This table holds calculated values of the maximum atomic spin moment and gap between filled and empty levels for 8 point defects in crystals that contain silver. All calculations used HSE06 and were run in the unnamed plane-wave code. We did not relax the structures with the same method: that step was done with r2SCAN.

```
crystal      crystal structure                              defect  max. spin moment of an atom (μB)  gap between filled and empty levels (eV)
ZnAg2I4                 Pmn2_1          Fe-doped, cell of 28 atoms                             3.632                                      3.07
Ag2O3                     Fdd2          Pd-doped, cell of 30 atoms                             0.580                                      1.51
MgInAg2F7                 Imma          Ti-doped, cell of 44 atoms                             0.772                                      0.92
CsAgC2                P4_2/mmc          As-doped, cell of 32 atoms                             0.326                                      0.86
Ga2Ag2Te3S                  C2          Sb-doped, cell of 32 atoms                             0.273                                      0.59
Cu2AgAsS4                I-42m  S-on-As antisite, cell of 40 atoms                             0.132                                      0.56
CdCuAgSiTe4                I-4          Bi-doped, cell of 40 atoms                             0.100                                      0.46
Ga2Ag2TeS3                  C2          As-doped, cell of 32 atoms                             0.272                                      0.00
```

The largest gap between filled and empty levels belongs to Fe-doped ZnAg2I4, at 3.07 eV. The smallest belongs to As-doped Ga2Ag2TeS3, at 0.00 eV. In most cases, the crystal with the larger gap between filled and empty levels also has the larger maximum atomic spin moment.

Against the tendency, the maximum atomic spin moment of Pd-doped Ag2O3 is smaller than that of Ti-doped MgInAg2F7 (0.580 μB against 0.772 μB), even though Pd-doped Ag2O3 has the larger gap between filled and empty levels (1.51 eV against 0.92 eV). Averaged over the 3 crystals that contain tellurium, the gap between filled and empty levels is 0.35 eV. For the rest it is 1.38 eV.